This table covers 8 crystals of space group I-4m2 that contain silicon. The columns give densities of states near the Fermi level, calculated with PBE using Quantum ESPRESSO. All structures come from an earlier relaxation with PBEsol. The mean atomic mass comes directly from the formula, not from the calculations.

| crystal | mean atomic mass (u) | DOS within 0.2 eV of the Fermi level (states/eV per atom) |
|---|---|---|
| HfPtRuSi2 | 106.2 | 0.35 |
| Ni3Pt3Si2Ge | 98.9 | 0.31 |
| HfNiRuSi2 | 78.9 | 0.45 |
| ZrVIrSi2 | 78.1 | 0.61 |
| TaSi4Ge5 | 65.6 | 0.43 |
| ZrSi4Ge5 | 56.7 | 0.26 |
| ZrVCoSi2 | 51.5 | 0.69 |
| Ta2Si3C5 | 50.6 | 0.42 |

In these data, the mean atomic mass does not follow the density of states near the Fermi level in any clear way. The density of states near the Fermi level ranges from 0.26 states/eV per atom for ZrSi4Ge5 to 0.69 states/eV per atom for ZrVCoSi2.